### Densities of states near the Fermi level of crystals that contain carbon

GPAW calculations with RPBE gave the densities of states near the Fermi level of the 7 crystals that contain carbon set out in the table. The crystal structures had been relaxed beforehand with r2SCAN. The column of mean atomic mass comes from the chemical formula, not from the calculations.

\begin{tabular}{lrrr}
\hline
crystal & structure & mean atomic mass (u) & DOS within 0.2 eV of the Fermi level (states/eV per atom) \\
\hline
Si2Ge2SnC & Cm & 55 & 0.1 \\
WGeC2 & P3m1 & 70 & 0.2 \\
WSiC2 & P3m1 & 59 & 0.3 \\
Nb2W3C2N3 & P-6m2 & 80 & 0.3 \\
Ta3VC2 & P3m1 & 103 & 0.3 \\
Hf6CN3 & Pm & 112 & 0.5 \\
Ta2WMoC4 & Amm2 & 86 & 0.6 \\
\hline
\end{tabular}

For density of states near the Fermi level, the extremes are Ta2WMoC4 at 0.6 states/eV per atom and Si2Ge2SnC at 0.1 states/eV per atom, the former being the highest and the latter the lowest in the set. Mean atomic mass and density of states near the Fermi level broadly go together here: a higher mean atomic mass usually comes with a higher density of states near the Fermi level. WGeC2 goes against this: its mean atomic mass is higher than that of WSiC2 (70 u against 59 u), yet its density of states near the Fermi level is lower (0.2 states/eV per atom against 0.3 states/eV per atom).